**Results for crystals of four elements: maximum zone-centre phonon frequency without LO shift and mean nearest-neighbour distance**

I calculated the maximum zone-centre phonon frequency without LO shift and mean nearest-neighbour distance of 9 crystals of four elements with SevenNet-0, using SevenNet, and the values are collected below.

| crystal | structure | max. phonon at Γ, no LO shift (cm⁻¹) | mean nearest-neighbour distance (Å) |
|---|---|---|---|
| ZnCdSeS | P3m1 | 261 | 2.44 |
| Cd3HgSeS3 | P3m1 | 266 | 2.60 |
| NbW3Si7Ge | Imm2 | 334 | 2.62 |
| AlGa5Sb5N | Cm | 369 | 2.47 |
| ZrHfNi6B | P4mm | 599 | 2.31 |
| ScAl2RuO6 | R3 | 611 | 1.93 |
| ZrHfNb2O8 | Cm | 673 | 2.03 |
| LiLaTi2O6 | Amm2 | 739 | 1.96 |
| LiGe2BiO6 | P4/mmm | 818 | 2.04 |

Most crystals with a larger mean nearest-neighbour distance have a lower maximum zone-centre phonon frequency without LO shift. LiGe2BiO6 and ScAl2RuO6 go against this. LiGe2BiO6 has the larger mean nearest-neighbour distance of the two (2.04 Å against 1.93 Å), but its maximum zone-centre phonon frequency without LO shift of 818 cm⁻¹ is higher than the 611 cm⁻¹ of ScAl2RuO6. At the top of the range in mean nearest-neighbour distance is NbW3Si7Ge with 2.62 Å, at the bottom ScAl2RuO6 with 1.93 Å.